# Point defects in crystals that contain germanium: density of states near the Fermi level, distance to the site's neighbours and change in volume per atom

The table lists the density of states near the Fermi level, distance to the site's neighbours and change in volume per atom of 14 point defects in crystals that contain germanium. All values were calculated with r2SCAN in GPAW.

| crystal | crystal structure | defect | DOS within 0.4 eV of the Fermi level (states/eV per atom) | mean distance to neighbours (Å) | change in volume (%) |
|---|---|---|---|---|---|
| Ca2Ge2Sn | P4/mbm | 25% Sb | 0.302 | 2.6595 | 5.7 |
| Pt2SiGe | Pmn2_1 | 25% Ga | 0.226 | 2.6799 | −0.7 |
| SiGeSn | P3m1 | 25% B | 0.194 | 2.2979 | −5.6 |
| Ge | diamond | 6.25% As | 0.192 | 2.5282 | 1.6 |
| GeSn | zinc blende | 25% In | 0.302 | 2.6322 | −0.1 |
| Si2GeC | Cm | 16.7% Ga | 0.125 | 2.0439 | 1.2 |
| Mo3Ge | Pm-3n | Ga-doped, cell of 32 atoms | 0.481 | 2.7615 | 0.0 |
| W2Mo2Si5Ge3 | Amm2 | 25% Sn | 0.336 | 2.7808 | 4.5 |
| YAl2Ge2 | P-3m1 | Si-doped, cell of 30 atoms | 0.298 | 2.4994 | −0.3 |
| ZnGeH6 | R-3 | Sb-doped, cell of 32 atoms | 0.111 | 1.8613 | 9.4 |
| Pd2SiGe | Pmn2_1 | 25% In | 0.253 | 2.7698 | 2.2 |
| TiNbGe4 | F222 | 25% Ta | 0.338 | 2.7978 | 0.0 |
| Si4GeC3 | Amm2 | 8.33% B | 0.072 | 2.0078 | 1.2 |
| LiPd2Ge | Heusler | 12.5% Al | 0.433 | 2.6064 | −0.2 |

The density of states near the Fermi level ranges from 0.072 states/eV per atom for Si4GeC3 with 8.33% B to 0.481 states/eV per atom for Ga-doped Mo3Ge. Sort the crystals by density of states near the Fermi level. The distance to the site's neighbours then mostly grows as well. So a higher density of states near the Fermi level tends to mean a larger distance to the site's neighbours.

Not every pair follows the trend. Take LiPd2Ge with 12.5% Al and Pd2SiGe with 25% In, with a density of states near the Fermi level of 0.433 states/eV per atom and 0.253 states/eV per atom. The distance to the site's neighbours values are 2.6064 Å and 2.7698 Å. So the distance to the site's neighbours of LiPd2Ge with 12.5% Al is smaller, against the trend. Take the 6 crystals that contain silicon. Their density of states near the Fermi level is 0.201 states/eV per atom on average. The remaining crystals average 0.307 states/eV per atom.